Calculated defect formation energy and maximum shift of a host atom of point defects in crystals that contain antimony

The following table holds calculated values of the defect formation energy and maximum shift of a host atom for 9 point defects in crystals that contain antimony. The calculations were done with PBE+D3 in CP2K.

| crystal | crystal structure | defect | defect formation energy (eV) | max. shift of a host atom (Å) |
|---|---|---|---|---|
| Sb2Te3 | R-3m | Te vacancy (3-fold site), +2% biaxial strain in the (0001) plane, cell of 34 atoms | 1.5 | 0.09 |
| BiSbTe3 | – | Bi vacancy, sheet, cell of 19 atoms | 2.3 | 2.43 |
| Ag3SbS3 | R3c | Sb vacancy, cell of 27 atoms | 3.0 | 0.24 |
| InSb3Te6 | – | Te-on-Sb antisite (site 1 of 3), sheet, cell of 20 atoms | 0.8 | 0.09 |
| InSb3Te3Se3 | P1 | Te vacancy (next to 2 In and 1 Sb), cell of 29 atoms | 1.0 | 1.54 |
| Sb2Te2S | P1 | Te-on-Sb antisite (site 3 of 6), cell of 30 atoms | 0.9 | 0.19 |
| BiSb3Te6 | R3m | O interstitial, cell of 31 atoms | -0.4 | 0.52 |
| Al2GaInSb4 | Pmm2 | H interstitial, cell of 33 atoms | 1.4 | 0.60 |
| Sb2TeSe2 | R3m | Sb-on-Se antisite (6-fold site), +3% biaxial strain in the (0001) plane, cell of 35 atoms | 1.3 | 0.15 |

No clear tendency is found when the defect formation energy is compared with the maximum shift of a host atom in this set. Only neutral defects were considered, and their energies were obtained for atoms exchanged with the pure elements.